Crystals of space group Cmm2: mean nearest-neighbour distance, minimum optical phonon frequency and formation energy

Table contents: mean nearest-neighbour distance, minimum optical phonon frequency and formation energy of 15 crystals of space group Cmm2, from MACE-MPA-0 calculations performed with MACE 0.3.16.

| crystal | mean nearest-neighbour distance (Å) | min. optical phonon at Γ (cm⁻¹) | formation energy (eV/atom) |
|---|---|---|---|
| Hf2SiGeO8 | 1.88 | 101.97 | −2.895 |
| Hf2GeSnO8 | 1.99 | 104.57 | −2.696 |
| Zr2GeSnO8 | 2.01 | 90.29 | −2.572 |
| Ti2GeSnO8 | 1.95 | 65.50 | −2.450 |
| TiSiSn2O8 | 1.90 | 132.38 | −2.337 |
| HfGeSn2O8 | 1.99 | 106.67 | −2.240 |
| Hf2TiNbS8 | 2.43 | 54.15 | −1.221 |
| Ti2NbMoC4 | 2.21 | 113.69 | −0.222 |
| Hf2NbMoC4 | 2.25 | 73.97 | −0.192 |
| Al7CoCu4 | 2.45 | −68.61 | −0.125 |
| SiGeSn2Se8 | 2.54 | −74.51 | −0.071 |
| TiTaMo2 | 2.69 | 76.97 | −0.056 |
| Ni3Pt5 | 2.63 | 74.45 | −0.049 |
| TaW2Mo3 | 2.73 | 66.21 | −0.044 |
| FeCo7 | 2.48 | 110.26 | 0.009 |

A larger mean nearest-neighbour distance is mostly accompanied by a higher formation energy. For TiTaMo2 and FeCo7 the trend does not hold: TiTaMo2 has the larger mean nearest-neighbour distance (2.69 Å, 2.48 Å for FeCo7), and its formation energy of −0.056 eV/atom is lower than the 0.009 eV/atom of FeCo7. The tendency is also broken by Hf2GeSnO8 relative to TiSiSn2O8: mean nearest-neighbour distance of 1.99 Å against 1.90 Å, but formation energy of −2.696 eV/atom against −2.337 eV/atom, so the formation energy of Hf2GeSnO8 is lower despite its larger mean nearest-neighbour distance. The largest mean nearest-neighbour distance is found for TaW2Mo3, the smallest mean nearest-neighbour distance for Hf2SiGeO8. Moving down the group, the mean nearest-neighbour distance varies non-monotonically (Ti2GeSnO8 1.95 Å, Zr2GeSnO8 2.01 Å, Hf2GeSnO8 1.99 Å). The phonon frequencies are tabulated with imaginary values shown as negative. A negative frequency therefore indicates that the structure is unstable in this form.